Density of states near the Fermi level and maximum shift of a host atom for a set of point defects in crystals that contain silicon

The table lists 9 point defects in crystals that contain silicon with their density of states near the Fermi level and maximum shift of a host atom. All values were calculated with PBEsol in VASP.

```
crystal     crystal structure                                                                      defect  DOS within 0.4 eV of the Fermi level (states/eV per atom)  max. shift of a host atom (Å)
Pd2Si                  I4/mmm  Si interstitial, +1.5% biaxial strain in the (001) plane, cell of 25 atoms                                                       0.47                            0.1
WSiC2                  P6_3mc                                          W-on-Si antisite, cell of 32 atoms                                                       0.40                            0.2
Pt2Si                  I4/mmm                                         Pt-on-Si antisite, cell of 24 atoms                                                       0.39                            0.1
W3Mo2Si10                C2/m                   Si vacancy (next to 1 Mo, 5 Si and 4 W), cell of 29 atoms                                                       0.34                            0.1
TiTa3Si8                 C222                                            H interstitial, cell of 25 atoms                                                       0.32                            0.2
ZrHfTi2Si8                 Pm                                  Ti vacancy (site 2 of 2), cell of 23 atoms                                                       0.29                            0.2
PtIrSi2                Pmc2_1                  Si vacancy (next to 4 Ir, 2 Pt and 2 Si), cell of 31 atoms                                                       0.27                            0.1
PdPt3Si3Ge                 Pm            Pt vacancy (next to 1 Ge, 2 Pd, 2 Pt and 5 Si), cell of 31 atoms                                                       0.27                            0.2
WSi2                   I4/mmm                                                 W vacancy, cell of 26 atoms                                                       0.17                            0.0
```

Knowing the maximum shift of a host atom of a crystal here does not tell us much about its density of states near the Fermi level. The density of states near the Fermi level is highest for the Si interstitial in Pd2Si (0.47 states/eV per atom) and lowest for the W vacancy in WSi2 (0.17 states/eV per atom).